### Computed elastic constant C33 and lattice parameter a of crystals of space group P-4m2 that contain arsenic

Below are 12 crystals of space group P-4m2 that contain arsenic with their elastic constant C33 and lattice parameter a. Each value was calculated in UPET with PET-OMat-S.

```
crystal        C33 (GPa)  a (Å)
B2SbAs               208   3.57
InBAs2               118   3.77
ZrHfAlAsTe2          108   3.88
Li2MnCoAs2            95   3.76
TiAl2GaAs4            95   4.04
Li2FeCoAs2            95   3.79
Al3CuAs2Se2           94   4.01
AlInAs2               83   4.20
Al3Sb2As              82   4.29
In3AsP2               79   4.27
TiAl2GaSb2As2         71   4.28
Na2MnCoAs2            53   3.94
```

B2SbAs has the highest elastic constant C33 in the table, 208 GPa. Na2MnCoAs2 has the lowest elastic constant C33, 53 GPa. Sorting by lattice parameter a roughly reverses the order by elastic constant C33. Crystals with a larger lattice parameter a mostly have a lower elastic constant C33. AlInAs2 is an exception. Its lattice parameter a is larger than that of Na2MnCoAs2 (4.20 Å against 3.94 Å). Yet its elastic constant C33 is higher: 83 GPa against 53 GPa.